Calculated formation energy and mean nearest-neighbour distance for 9 crystals of space group I4/mmm. Method: LDA. Code: CP2K 2026.2.

| crystal | formation energy (eV/atom) | mean nearest-neighbour distance (Å) |
|---|---|---|
| CaIn | -0.58 | 3.204 |
| Ge4PbS5 | -0.36 | 2.561 |
| Bi2SO2 | -1.01 | 2.476 |
| Al2Fe | -0.39 | 2.439 |
| CaFe2As2 | -0.58 | 2.429 |
| KAgO | -0.91 | 2.216 |
| YSc2N3 | -2.26 | 2.195 |
| Zn2Cd3O5 | -1.25 | 2.108 |
| Sc2AlN3 | -2.05 | 2.074 |

Formation energy runs from -2.26 eV/atom for YSc2N3 up to -0.36 eV/atom for Ge4PbS5. Formation energy and mean nearest-neighbour distance tend to rise together here. There are exceptions. One case that does not fit: CaFe2As2 against Bi2SO2. The formation energy of CaFe2As2 is higher (-0.58 eV/atom against -1.01 eV/atom). Its mean nearest-neighbour distance is smaller (2.429 Å against 2.476 Å).